Listed here are 7 crystals of the Cu3Au type together with their electron–phonon coupling constant, Fermi velocity and lattice parameter a. The values come from PBEsol calculations run in ABINIT.

| crystal | electron–phonon coupling λ | mean Fermi velocity (×10⁵ m/s) | a (Å) |
|---|---|---|---|
| TiNi3 | 0.1 | 2.0 | 3.558 |
| TiAl3 | 0.3 | 5.2 | 3.947 |
| YPt3 | 0.3 | 4.0 | 4.062 |
| LuAl3 | 0.2 | 7.4 | 4.140 |
| Zr3Al | 0.4 | 3.4 | 4.330 |
| YIn3 | 0.4 | 7.3 | 4.567 |
| YSn3 | 1.0 | 7.2 | 4.648 |

The lattice parameter a ranges from 3.558 Å for TiNi3 to 4.648 Å for YSn3. As a rule, the electron–phonon coupling constant is larger where the lattice parameter a is larger, though the trend is not strict. Compare LuAl3 with TiAl3: the lattice parameter a is 4.140 Å for LuAl3 and 3.947 Å for TiAl3, so LuAl3 has the larger lattice parameter a. Its electron–phonon coupling constant, however, is smaller, 0.2 against 0.3. Taking only the 3 crystals that contain yttrium, the lattice parameter a averages 4.426 Å. The remaining crystals average 3.994 Å.